For 10 crystals that contain platinum I calculated the densities of states near the Fermi level with PBE, running the calculations in Quantum ESPRESSO. The table lists the results. Unlike the other columns, the mean atomic mass needs no calculation beyond the formula.

| crystal | DOS within 0.2 eV of the Fermi level (states/eV per atom) | mean atomic mass (u) |
|---|---|---|
| AuPt7 (Fm-3m) | 1.5 | 195.32 |
| AlPtW6 (Pm-3) | 0.4 | 165.64 |
| Cd3Pt2Sn (R3m) | 0.5 | 141.02 |
| GaPt (P2_13) | 0.2 | 132.40 |
| LiTiPt2 (Heusler) | 0.7 | 111.24 |
| MgPt (P2_13) | 0.4 | 109.69 |
| PtRu3Si3Ge (Pm) | 0.5 | 81.90 |
| Al2CoNi2Pt (P4mm) | 0.9 | 70.89 |
| Co2PtRuSi4 (R-3m) | 0.5 | 65.79 |
| PdPtF6 (R-3) | 1.2 | 51.94 |

The mean atomic mass and the density of states near the Fermi level appear unrelated in this set of crystals. The density of states near the Fermi level ranges from 0.2 states/eV per atom for GaPt up to 1.5 states/eV per atom for AuPt7.